The table below lists the minimum optical phonon frequency and band gap of 10 crystals of space group R3m that contain carbon, all calculated with LDA in SIESTA 5.4.2.

```json
[
  {"crystal": "TaSbC2", "min. optical phonon at Γ (cm⁻¹)": 71.88, "band gap (eV)": 0.7},
  {"crystal": "NbBiC2", "min. optical phonon at Γ (cm⁻¹)": 66.17, "band gap (eV)": 0.3},
  {"crystal": "VBiC2", "min. optical phonon at Γ (cm⁻¹)": 84.66, "band gap (eV)": 0.2},
  {"crystal": "ZrMoCN", "min. optical phonon at Γ (cm⁻¹)": 152.64, "band gap (eV)": 0.0},
  {"crystal": "MgGeSeC", "min. optical phonon at Γ (cm⁻¹)": 107.24, "band gap (eV)": 0.0},
  {"crystal": "MgSnSeC", "min. optical phonon at Γ (cm⁻¹)": 98.48, "band gap (eV)": 0.0},
  {"crystal": "TaBiC2", "min. optical phonon at Γ (cm⁻¹)": 61.17, "band gap (eV)": 0.7},
  {"crystal": "MgPbSeC", "min. optical phonon at Γ (cm⁻¹)": 75.42, "band gap (eV)": 0.0},
  {"crystal": "MgSiSeC", "min. optical phonon at Γ (cm⁻¹)": 115.14, "band gap (eV)": 0.3},
  {"crystal": "TaSiC2", "min. optical phonon at Γ (cm⁻¹)": 140.35, "band gap (eV)": 0.0}
]
```

By and large, the higher the minimum optical phonon frequency, the smaller the band gap. The tendency has exceptions, among them MgSiSeC and MgPbSeC. Although the minimum optical phonon frequency of MgSiSeC is higher, at 115.14 cm⁻¹ against 75.42 cm⁻¹, its band gap is larger: 0.3 eV against 0.0 eV.

ZrMoCN tops the list for minimum optical phonon frequency with 152.64 cm⁻¹, while TaBiC2 comes last with 61.17 cm⁻¹. In the series VBiC2 84.66 cm⁻¹, NbBiC2 66.17 cm⁻¹, TaBiC2 61.17 cm⁻¹, only one element changes, moving down its group, and the minimum optical phonon frequency drops every time. For minimum optical phonon frequency, the 3 crystals that contain bismuth average 70.67 cm⁻¹, against 108.74 cm⁻¹ for the others. Whether all of these crystals can be made is a question such calculations do not answer, and a few exist only on paper.